This entry collects distance to the site's neighbours and change in volume per atom for 9 cadmium-doped crystals. None of the values is measured: I calculated all of them in GPAW with PBE+D3(BJ).

```
crystal     crystal structure                      defect  mean distance to neighbours (Å)  change in volume (%)
InBrO                    Pmmn  Cd-doped, cell of 24 atoms                           2.3122                 0.212
Al4SeS3                  P3m1  Cd-doped, cell of 32 atoms                           2.5384                 0.098
Ga4Se3S                  P3m1  Cd-doped, cell of 32 atoms                           2.5808                -0.081
GaSe                 P6_3/mmc  Cd-doped, cell of 32 atoms                           2.5875                -0.102
Ga2TeSe                 P-6m2  Cd-doped, cell of 32 atoms                           2.7132                -0.308
In2SeS                   P3m1  Cd-doped, cell of 32 atoms                           2.6597                -0.820
Ga3InSe4                 P3m1  Cd-doped, cell of 48 atoms                           2.6072                -1.011
Ga3InTe4                 P3m1  Cd-doped, cell of 32 atoms                           2.7407                -1.037
Ga3InTeSe3               P3m1  Cd-doped, cell of 32 atoms                           2.7533                -1.157
```

The distance to the site's neighbours ranges from 2.3122 Å for Cd-doped InBrO to 2.7533 Å for Cd-doped Ga3InTeSe3. A larger distance to the site's neighbours mostly goes with a smaller change in volume per atom in this table. Cd-doped Ga2TeSe has a larger distance to the site's neighbours than Cd-doped Ga3InSe4 (2.7132 Å against 2.6072 Å), yet its change in volume per atom is larger: -0.308 % against -1.011 %.